The following table contains calculated values of the density, bulk modulus, mean nearest-neighbour distance and transverse speed of sound for 13 crystals that contain iridium. The calculations were performed in UPET 0.3.1 with PET-OMAD-S.

```
crystal	structure	density (g/cm³)	bulk modulus (GPa)	mean nearest-neighbour distance (Å)	transverse speed of sound (km/s)
PtIrW2	Pmm2	21.068	327.10	2.73	2.739
IrMo	Pmma	16.472	306.29	2.70	3.114
CuIr3	P-6m2	19.606	305.20	2.65	2.776
Ta2Pd5Ir5	P2/m	17.522	263.72	2.71	2.733
PdIr	Pmmm	17.418	263.37	2.68	2.665
ZrIr3	Cu3Au type	18.245	262.58	2.78	2.869
Ta2Pd5Ir5	P2/c	17.495	255.65	2.69	2.724
TiZnIr2	P4/mmm	14.870	229.60	2.63	2.189
AlGa3Ir4	Im-3m	15.280	223.33	2.61	2.284
ScAlIr2	P4/mmm	12.880	200.00	2.67	2.809
IrMoGe2	P2_1	12.158	183.22	2.49	2.461
IrPb	NiAs type	15.970	137.49	2.77	1.586
Y4CuIr3	Im-3m	10.604	117.68	2.94	1.831
```

As a rule, though not without exceptions, the crystals with the higher bulk modulus are also those with the higher transverse speed of sound. One exception is PdIr, compared with ScAlIr2. Although the bulk modulus of PdIr is higher (263.37 GPa against 200.00 GPa), its transverse speed of sound (2.665 km/s) is lower than that of ScAlIr2 (2.809 km/s). Another case of this kind is found in PtIrW2 and ZrIr3. The bulk modulus of PtIrW2, 327.10 GPa, is higher than that of ZrIr3, 262.58 GPa. Nevertheless, the transverse speed of sound of PtIrW2 (2.739 km/s) is lower than that of ZrIr3 (2.869 km/s). At 3.114 km/s, the transverse speed of sound of IrMo is the highest in this set. That of IrPb, at 1.586 km/s, is the lowest.